Data brief on point defects in crystals that contain germanium: change in volume per atom and substitution energy

The table holds calculated change in volume per atom and substitution energy for 11 point defects in crystals that contain germanium. All runs used PBE in CP2K 2026.2.

```json
[
  {"crystal": "Si3GeO8", "crystal structure": "P2/m", "defect": "B-doped, cell of 48 atoms", "change in volume (%)": 0.872, "substitution energy (eV)": 4.994},
  {"crystal": "Zr2Ge2PCl", "crystal structure": "P4mm", "defect": "Sn-doped, cell of 24 atoms", "change in volume (%)": 1.964, "substitution energy (eV)": 0.940},
  {"crystal": "Si3Ge5Sn3C", "crystal structure": "P3m1", "defect": "Sb-doped, cell of 36 atoms", "change in volume (%)": 1.931, "substitution energy (eV)": 0.831},
  {"crystal": "Ge2SnTe2Se", "crystal structure": "P3m1", "defect": "Sb-doped, cell of 24 atoms", "change in volume (%)": -1.088, "substitution energy (eV)": 0.720},
  {"crystal": "SiGe", "crystal structure": "Imm2", "defect": "N-doped, −1% biaxial strain in the (001) plane, cell of 32 atoms", "change in volume (%)": -4.575, "substitution energy (eV)": 0.546},
  {"crystal": "Mg2Ge", "crystal structure": "antifluorite", "defect": "Sn-doped, cell of 48 atoms", "change in volume (%)": 1.265, "substitution energy (eV)": 0.438},
  {"crystal": "Si2GeSn", "crystal structure": "R3m", "defect": "Sb-doped, cell of 28 atoms", "change in volume (%)": -0.050, "substitution energy (eV)": 0.421},
  {"crystal": "ZrGeTe", "crystal structure": "P4/nmm", "defect": "P-doped, cell of 24 atoms", "change in volume (%)": -2.014, "substitution energy (eV)": 0.266},
  {"crystal": "Ge2Sn", "crystal structure": "P3m1", "defect": "Si-doped, cell of 24 atoms", "change in volume (%)": -0.611, "substitution energy (eV)": 0.217},
  {"crystal": "Si2Ge", "crystal structure": "P-3m1", "defect": "Ga-doped, −1.2% biaxial strain in the (0001) plane, cell of 54 atoms", "change in volume (%)": 0.491, "substitution energy (eV)": 0.208},
  {"crystal": "SiGe4Sn3", "crystal structure": "P3m1", "defect": "Sb-doped, cell of 32 atoms", "change in volume (%)": 2.104, "substitution energy (eV)": -0.090}
]
```

For substitution energy, the range runs from -0.090 eV for Sb-doped SiGe4Sn3 up to 4.994 eV for B-doped Si3GeO8. There is no evident trend connecting the change in volume per atom with the substitution energy in these data. All defects are neutral. Their energies refer to atoms exchanged with the pure elements.